Films with (001) faces: band gap, electron affinity and surface energy

The band gap, electron affinity and surface energy below were calculated for 14 films with (001) faces with PBE, using VASP.

```
crystal       crystal structure    film  band gap (eV)  electron affinity (eV)  surface energy (J/m²)
KClO4(001)                 Pnma  11.2 Å            5.4                   1.940                    0.1
ZrO2(001)                P2_1/c  10.6 Å            3.9                   3.208                    1.2
MgO(001)              rock salt  10.6 Å            3.6                   1.658                    0.9
AlN(001)              rock salt   6.1 Å            3.2                   1.724                    1.3
CsGaS2(001)                C2/c  16.6 Å            2.7                   2.575                    0.3
Ba2HfO4(001)             I4/mmm   6.8 Å            2.5                   1.088                    0.5
Ba2SnO4(001)             I4/mmm   6.7 Å            2.1                   1.420                    0.5
Mg4ZnO5(001)               Immm  15.1 Å            1.8                   2.855                    2.1
NaBiSe2(001)              Fd-3m  15.1 Å            1.4                   3.495                    0.2
PbTe(001)             rock salt  19.7 Å            1.1                   3.619                    0.2
In2MoO6(001)           P4_2/mnm  19.3 Å            1.1                   3.599                    1.1
Nb3N5(001)                 Cmcm  15.5 Å            0.9                   3.816                    1.4
Sc2InN3(001)               Immm   9.7 Å            0.7                   3.045                    2.4
SnTe(001)             rock salt   9.6 Å            0.4                   3.861                    0.2
```

At 3.861 eV, the electron affinity of SnTe(001) is the largest in the table. At 1.088 eV, that of Ba2HfO4(001) is the smallest. Crystals with a larger band gap mostly have a smaller electron affinity. Not all crystals follow this. ZrO2(001) has a larger band gap than Ba2SnO4(001) (3.9 eV against 2.1 eV) but a larger electron affinity (3.208 eV against 1.420 eV). Of the crystals, 7 contain oxygen. Their mean electron affinity is 2.253 eV, against 3.162 eV for the others.